The Fermi velocities shown for these 10 crystals of three elements come from PBEsol calculations run in Elk 10.4.9. The mean atomic mass is not a calculated result but follows from the formula.

| crystal | structure | mean atomic mass (u) | mean Fermi velocity (×10⁵ m/s) |
|---|---|---|---|
| TiNiSb | half-Heusler | 76 | 2.4 |
| V2MnRu | P4/mmm | 64 | 3.0 |
| ZrNbN | P3m1 | 66 | 3.3 |
| TiMoSi2 | R-3m | 50 | 3.5 |
| GaAuRe2 | P4/mmm | 160 | 4.7 |
| HfTaN2 | P-3m1 | 97 | 5.0 |
| LiZrPt2 | Heusler | 122 | 7.5 |
| HgSiSb2 | P4/mmm | 118 | 9.4 |
| ZnAg2Sn | Heusler | 100 | 10.8 |
| CuAgAu2 | Heusler | 141 | 12.4 |

Where the mean atomic mass is higher, the Fermi velocity is usually higher as well. Compared with ZnAg2Sn, GaAuRe2 has the higher mean atomic mass (160 u against 100 u) and still the lower Fermi velocity (4.7 ×10⁵ m/s against 10.8 ×10⁵ m/s). Of the crystals listed, CuAgAu2 has the highest Fermi velocity, at 12.4 ×10⁵ m/s, and TiNiSb the lowest, at 2.4 ×10⁵ m/s.